### Calculated change in volume per atom, distance to the site's neighbours, maximum atomic spin moment and maximum gap near the Fermi level of point defects in crystals that contain oxygen

The table below lists the change in volume per atom, distance to the site's neighbours, maximum atomic spin moment and maximum gap near the Fermi level of 6 point defects in crystals that contain oxygen. All values were calculated with PBE+D3(BJ) in GPAW 26.7.0.

<table>
<tr><th>crystal</th><th>crystal structure</th><th>defect</th><th>change in volume (%)</th><th>mean distance to neighbours (Å)</th><th>max. spin moment of an atom (μB)</th><th>max. gap near the Fermi level (eV)</th></tr>
<tr><td>CrAlCl2O2</td><td>Pmm2</td><td>25% N</td><td>0.206</td><td>1.9361</td><td>2.4</td><td>1.26</td></tr>
<tr><td>InBrO</td><td>Pmmn</td><td>12.5% S</td><td>-1.127</td><td>2.5788</td><td>0.5</td><td>1.40</td></tr>
<tr><td>SeO2</td><td>Pmc2_1</td><td>P-doped, cell of 24 atoms</td><td>5.436</td><td>2.2948</td><td>0.2</td><td>0.98</td></tr>
<tr><td>CrO3</td><td>Ama2</td><td>25% V</td><td>-1.368</td><td>1.7266</td><td>0.3</td><td>1.43</td></tr>
<tr><td>ZrSnO4</td><td>P-3m1</td><td>P-doped, cell of 24 atoms</td><td>7.106</td><td>2.5803</td><td>0.2</td><td>1.51</td></tr>
<tr><td>WMoO4</td><td>P-6m2</td><td>6.25% Cl</td><td>5.496</td><td>2.4715</td><td>0.2</td><td>0.58</td></tr>
</table>

As a general tendency, the distance to the site's neighbours and the change in volume per atom rise together: crystals whose distance to the site's neighbours is larger usually have a larger change in volume per atom. This does not hold for InBrO with 12.5% S and P-doped SeO2. Although InBrO with 12.5% S has the larger distance to the site's neighbours of the two (2.5788 Å against 2.2948 Å), its change in volume per atom is smaller, at -1.127 % against 5.436 %. The crystals InBrO with 12.5% S and P-doped ZrSnO4 have nearly the same distance to the site's neighbours, 2.5788 Å and 2.5803 Å, but clearly different values of the change in volume per atom, -1.127 % and 7.106 %.